This table covers 9 crystals of space group P4/mmm. Its columns give the density and mean nearest-neighbour distance, computed with r2SCAN+rVV10 using VASP 6.6.1. The mean atomic mass is the exception among the columns. It follows from the formula alone.

```
crystal    mean atomic mass (u)  density (g/cm³)  mean nearest-neighbour distance (Å)
AuPt                        196             20.1                               2.8221
PbSb                        164              8.8                               3.1154
CuAu                        130             15.0                               2.6853
Cd4Se3S                      90              6.7                               2.7602
NbVMo2                       84              9.0                               2.7238
NbWSi4                       65              7.7                               2.6242
Ge2SeS                       64              5.1                               2.7468
Sr2HfNbO6                    54              6.6                               2.2051
BaScO2F                      47              5.4                               2.2496
```

The mean nearest-neighbour distance and the mean atomic mass tend to move together. A larger mean nearest-neighbour distance usually comes with a higher mean atomic mass. There can be exceptions. Compare Ge2SeS with CuAu. The mean nearest-neighbour distance is 2.7468 Å for Ge2SeS and 2.6853 Å for CuAu. The mean atomic mass is 64 u for Ge2SeS and 130 u for CuAu. So here the trend breaks, since the mean atomic mass of Ge2SeS is lower. In the table, PbSb has the largest mean nearest-neighbour distance. That value is 3.1154 Å. At the other end sits Sr2HfNbO6, with 2.2051 Å.